**Nitrogen vacancies and their calculated defect formation energy and maximum shift of a host atom**

This table reports calculated defect formation energy and maximum shift of a host atom for 9 nitrogen vacancies. The calculations were made with PET-OMAD-S in UPET 0.3.1.

```
crystal   crystal structure                                               defect  defect formation energy (eV)  max. shift of a host atom (Å)
ScN               rock salt                          N vacancy, cell of 53 atoms                        -0.530                          0.093
InAlN2                  R3m  N vacancy (next to 1 Al and 3 In), cell of 27 atoms                         1.083                          0.213
Ga2PN                  P3m1                          N vacancy, cell of 35 atoms                         1.783                          0.572
CrMoN2                 P3m1            N vacancy (site 4 of 4), cell of 31 atoms                         1.790                          0.134
ZrTi5N6               P-3m1            N vacancy (site 2 of 3), cell of 47 atoms                         2.772                          0.072
Zr2Hf3N5               Immm            N vacancy (site 2 of 3), cell of 29 atoms                         3.296                          0.030
ZrHf4N5                I4/m  N vacancy (next to 5 Hf and 1 Zr), cell of 29 atoms                         3.318                          0.030
Ta2Nb3N5              P-6m2            N vacancy (site 3 of 3), cell of 39 atoms                         3.720                          0.023
Ti4Al2CN              P-3m1                          N vacancy, cell of 31 atoms                         5.013                          0.050
```

As a tendency, the defect formation energy and the maximum shift of a host atom run in opposite directions: the crystals whose defect formation energy is higher mostly have a maximum shift of a host atom that is smaller. The N vacancy in Ga2PN does not fit this tendency: its defect formation energy is higher than that of the N vacancy in ScN (1.783 eV against -0.530 eV), yet its maximum shift of a host atom is larger (0.572 Å against 0.093 Å). The defect formation energy ranges from -0.530 eV for the N vacancy in ScN to 5.013 eV for the N vacancy in Ti4Al2CN.

The defect energies are for neutral defects, with atoms exchanged with the pure elements.